**Calculated change in volume per atom and gap between filled and empty levels of nitrogen-doped crystals**

We calculated the change in volume per atom and gap between filled and empty levels of 14 nitrogen-doped crystals with r2SCAN+rVV10 in the unnamed plane-wave code and list the results below.

| crystal | crystal structure | defect | change in volume (%) | gap between filled and empty levels (eV) |
|---|---|---|---|---|
| PbO2 | Pbcn | N-doped, cell of 24 atoms | 1.3 | 0.00 |
| LuScAl2O6 | P-3m1 | N-doped, cell of 30 atoms | 0.7 | 0.00 |
| CaCO3 | R-3c | N-doped, cell of 40 atoms | 0.6 | 2.30 |
| ZrO2 | I4_1/amd | N-doped, cell of 30 atoms | 0.6 | 1.47 |
| Ti3O | P-31c | N-doped, cell of 48 atoms | 0.1 | 0.00 |
| MgGeSn4O6 | Pmm2 | N-doped, cell of 24 atoms | −0.2 | 0.00 |
| SnS2 | CdI2 type | N-doped, +1.6% biaxial strain in the (0001) plane, cell of 27 atoms | −0.7 | 1.02 |
| Mo2TeSeS2 | P3m1 | N-doped, cell of 36 atoms | −0.9 | 0.00 |
| WMoSe2S2 | Pm | N-doped, cell of 24 atoms | −1.1 | 0.00 |
| Ge | P6_3/mmc | N-doped, cell of 48 atoms | −2.1 | 0.00 |
| PdSeS | P2_1/c | N-doped, cell of 24 atoms | −2.2 | 0.02 |
| Al2AsP | P3m1 | N-doped, cell of 48 atoms | −2.6 | 0.97 |
| HfS2 | CdI2 type | N-doped, cell of 27 atoms | −2.7 | 0.00 |
| AgSbS | Pnma | N-doped, cell of 24 atoms | −3.9 | 0.00 |

Knowing the gap between filled and empty levels of a crystal in this set says little about its change in volume per atom. No crystal in the table exceeds N-doped PbO2 in change in volume per atom, at 1.3 %, and none falls below N-doped AgSbS, at −3.9 %.